Computed values of transverse speed of sound and c-axis thermal expansion coefficient at 300 K in crystals of space group P-6m2

Each row of the table is one of 15 crystals of space group P-6m2. The columns hold transverse speed of sound and c-axis thermal expansion coefficient at 300 K. These were obtained from calculations with PET-OMAD-S in UPET.

| crystal | transverse speed of sound (km/s) | c-axis thermal expansion coefficient at 300 K (×10⁻⁶/K) |
|---|---|---|
| Al2CuAg | 2.3 | -31 |
| Al3Pt | 1.9 | -7 |
| Ta2NbN3 | 3.9 | 5 |
| SiC | 6.7 | 5 |
| Ta2VN3 | 4.1 | 6 |
| NbVN2 | 5.3 | 6 |
| VWN2 | 4.1 | 7 |
| TaVN2 | 4.4 | 7 |
| NiRu2Mo | 3.1 | 8 |
| NiRh3 | 3.1 | 9 |
| LaScO3 | 3.0 | 9 |
| NiIr3 | 2.8 | 11 |
| Al3Ni | 3.0 | 12 |
| Al3Rh | 2.9 | 13 |
| NiCu3 | 2.6 | 16 |

No clear tendency links the c-axis thermal expansion coefficient at 300 K to the transverse speed of sound in these data. Of all crystals in the table, NiCu3 has the largest c-axis thermal expansion coefficient at 300 K, with 16 ×10⁻⁶/K. Al2CuAg has the smallest, with -31 ×10⁻⁶/K. Consider the 4 crystals that contain aluminium. Their c-axis thermal expansion coefficient at 300 K averages -3 ×10⁻⁶/K. The remaining crystals average 8 ×10⁻⁶/K.